The following table reports calculated values of the minimum optical phonon frequency and shear modulus for 7 crystals of space group C2/m, obtained at the PET-OMat-S level in UPET.

| crystal | min. optical phonon at Γ (cm⁻¹) | shear modulus (GPa) |
|---|---|---|
| Sc5In2N7 | 108 | 117 |
| Ti4CoIr7 | -105 | 103 |
| Zr4CoIr7 | -80 | 100 |
| TiW5N6 | -207 | 94 |
| Hf4CoIr7 | -94 | 92 |
| TiW4 | 123 | 90 |
| Cu3Au2 | 65 | 27 |

Across the table, the shear modulus and the minimum optical phonon frequency appear largely unrelated. No monotonic trend in the minimum optical phonon frequency appears along Ti4CoIr7 -105 cm⁻¹, Zr4CoIr7 -80 cm⁻¹, Hf4CoIr7 -94 cm⁻¹, a series in which only one element moves down its group. The highest minimum optical phonon frequency in the set belongs to TiW4 (123 cm⁻¹), and the lowest to TiW5N6 (-207 cm⁻¹).

Imaginary phonon frequencies appear in the table with a negative sign. Wherever they occur, the structure in its present form is not stable.